Results of a calculation of density of states near the Fermi level and Fermi velocity for crystals of four elements

We calculated the density of states near the Fermi level and Fermi velocity of 9 crystals of four elements with WC as implemented in FLEUR, and the table that follows reports the values obtained. The crystal structures were taken from an earlier relaxation with PBEsol. The mean atomic mass is included for comparison. It follows from the formula and is not an outcome of the calculations.

```
crystal	structure	mean atomic mass (u)	DOS within 0.2 eV of the Fermi level (states/eV per atom)	mean Fermi velocity (×10⁵ m/s)
AlNiCuIr	Pmmm	85	0.4	3.778
MnInNiRh	Pmmm	83	0.4	4.409
ZrHfCN	P4/mmm	74	0.2	8.489
NiAgPBr	R3m	69	0.6	2.761
CaLiAlHg	F-43m	69	0.2	4.977
MnCdCoSi	P4mm	64	0.4	4.220
ZrTiSiGe	Pmm2	60	0.5	3.668
CrFeAsP	P3m1	53	0.6	3.157
TiCrCN	R3m	31	0.7	2.392
```

The density of states near the Fermi level and the Fermi velocity broadly move in opposite directions, so that crystals whose density of states near the Fermi level is higher usually have a lower Fermi velocity. The Fermi velocity spans a range from 2.392 ×10⁵ m/s for TiCrCN up to 8.489 ×10⁵ m/s for ZrHfCN.